Results for films that contain oxygen: ionisation energy and band gap

This page collects calculated ionisation energy and band gap for 11 films that contain oxygen. The calculations used HISS as implemented in the unnamed code. Before these calculations, all structures had been relaxed with HSE06.

```
crystal         crystal structure    film  ionisation energy (eV)  band gap (eV)
CaO2(010)                    C2/c   8.9 Å                    4.92          3.874
SrCa4O5(010)                 C2/m   3.4 Å                    5.00          3.940
GaBiO3(001)                  Pcca   9.9 Å                    5.58          3.405
Li2O(311)            antifluorite  18.0 Å                    5.67          4.589
Zn2GaNO2(100)              Cmc2_1   9.6 Å                    6.74          3.692
Ti3Pb2O8(110)                C2/m   5.3 Å                    6.96          4.801
TeO2(100)              P2_12_12_1   8.6 Å                    7.89          4.322
HfO2(110)                  Pca2_1   3.6 Å                    8.03          6.396
CaMoO4(101)                I4_1/a   4.7 Å                    8.97          6.847
CoAs2O6(10-11)              P-31m   6.1 Å                    9.30          4.904
ScVO4(001)                 I4_1/a   7.9 Å                    9.60          4.754
```

Of all entries, CaMoO4(101) reaches the largest band gap with 6.847 eV, while GaBiO3(001) stays at 3.405 eV, the smallest value listed. Crystals with a higher ionisation energy mostly have a larger band gap as well.

Compare ScVO4(001) and HfO2(110): the ionisation energy of ScVO4(001) is higher (9.60 eV against 8.03 eV), while its band gap of 4.754 eV is smaller than the 6.396 eV of HfO2(110). Close in ionisation energy (7.89 eV against 8.03 eV), TeO2(100) and HfO2(110) still differ clearly in band gap (4.322 eV against 6.396 eV).